Density and Debye temperature for a set of crystals with the rock-salt structure

Collected here are the density and Debye temperature of 9 crystals with the rock-salt structure, as obtained from PET-OMat-S calculations in UPET.

```
crystal,density (g/cm³),elastic Debye temperature (K)
CaTe,4.25,243
SrTe,4.70,204
MgTe,4.74,286
BaTe,4.94,168
YAs,5.49,336
ZrC,6.56,681
HgTe,9.37,154
TbBi,9.52,173
TmN,10.90,482
```

Judging from these values, density and Debye temperature are not related in any evident manner.